Below are the effective electron mass, effective hole mass and band gap of 14 crystals of space group Cmm2, all computed with PBE using VASP 6.6.1.

```
crystal,electron mass (mₑ),hole mass (mₑ),band gap (eV)
Hf2SiGeO8,0.53,2.09,2.61
Hf2GeSnO8,0.40,1.87,2.29
ZrHf4Pb5O15,0.33,0.62,2.26
ZrSn2Pb3O9,0.50,0.82,2.24
YAlGa2N4,0.22,1.44,1.57
Mg3CdTe2Se2,0.16,0.38,1.51
BaZrAg2Te4,0.51,0.58,1.30
Mg2ZnCdTe2Se2,0.13,0.31,1.25
MgCd3Se2S2,0.13,0.36,1.18
Zn2BeCdTe2Se2,0.11,0.26,1.12
SrZrAg2Te4,0.54,0.67,1.05
MgZn2CdTe2Se2,0.10,0.23,0.87
NbAu3Se2S2,0.22,0.48,0.43
Zn2Hg3Pb3Se8,0.33,0.66,0.35
```

SrZrAg2Te4 tops the table in effective electron mass with 0.54 mₑ, while MgZn2CdTe2Se2 is at the bottom with 0.10 mₑ. Crystals with a larger effective electron mass mostly have a larger effective hole mass as well.

BaZrAg2Te4 and YAlGa2N4 are an exception. With 0.51 mₑ against 0.22 mₑ, BaZrAg2Te4 has the larger effective electron mass, yet its effective hole mass of 0.58 mₑ is smaller than the 1.44 mₑ of YAlGa2N4. Crystals that contain cadmium (5 in the table) average 0.13 mₑ in effective electron mass, the rest 0.40 mₑ.

Band gaps from PBE are usually smaller than measured ones.